Crystals that contain nitrogen: Poisson's ratio and bulk modulus

This table contains 12 crystals that contain nitrogen. Their Poisson's ratio and bulk modulus were not taken from experiment but calculated with AM05 in VASP.

| crystal | Poisson's ratio | bulk modulus (GPa) |
|---|---|---|
| AlN (zinc blende) | 0.25 | 200.98 |
| HfN (rock salt) | 0.25 | 293.48 |
| TiPN3 (Amm2) | 0.34 | 182.90 |
| InN (zinc blende) | 0.32 | 132.59 |
| HfPN3 (Amm2) | 0.33 | 179.27 |
| AlN (wurtzite) | 0.25 | 201.78 |
| TiN (rock salt) | 0.23 | 303.21 |
| B3PN2 (Imm2) | 0.15 | 271.82 |
| ZrN (rock salt) | 0.25 | 269.65 |
| B3PN2 (I-4m2) | 0.15 | 274.76 |
| GaN (zinc blende) | 0.26 | 186.13 |
| LaN (rock salt) | 0.27 | 127.68 |

Crystals with a higher Poisson's ratio tend to have a lower bulk modulus. Against this tendency, the bulk modulus of TiPN3 (182.90 GPa) is higher than that of LaN (127.68 GPa), even though the Poisson's ratio of TiPN3 (0.34) is higher than that of LaN (0.27). A steady rise of the Poisson's ratio is found along the series AlN (zinc blende) 0.25, GaN 0.26, InN 0.32, in which a single element is replaced by the next one down its group.